We consider 10 films with (010) faces. For each of them, mean nearest-neighbour distance, ionisation energy and minimum direct gap were calculated with PBEsol, using VASP 6.6.1.

```
crystal,crystal structure,film,mean nearest-neighbour distance (Å),ionisation energy (eV),minimum direct gap (eV)
TiO2(010),Pbca,4.6 Å,1.824,8.1,3.43
AlAgO2(010),Pna2_1,3.4 Å,1.817,6.2,1.64
MgCd2HgSe4(010),Cm,8.6 Å,2.569,5.8,1.40
Al2GaInP4(010),Cm,9.8 Å,2.364,5.5,1.26
AlGa2As2P(010),Cm,4.0 Å,2.337,5.5,1.87
Al2In3As3P2(010),Cm,6.2 Å,2.442,5.3,0.79
Al4SbAs3(010),Cm,10.3 Å,2.470,5.2,0.87
Ru2Te3Se(010),–,"13 Å, Se at the surface",2.553,4.9,0.47
Pb2TeS(010),C2/m,11.0 Å,2.895,4.5,0.28
Sc2AlIn2N5(010),Imm2,6.8 Å,2.180,4.2,1.02
```

The mean nearest-neighbour distance and the minimum direct gap are roughly opposed here. A larger mean nearest-neighbour distance generally comes with a smaller minimum direct gap. An exception to the trend: MgCd2HgSe4(010) has a larger mean nearest-neighbour distance than Al2In3As3P2(010) (2.569 Å against 2.442 Å), but a larger minimum direct gap (1.40 eV against 0.79 eV). Look at the column for the mean nearest-neighbour distance. Its largest entry, 2.895 Å, is that of Pb2TeS(010). Its smallest entry, 1.817 Å, is that of AlAgO2(010).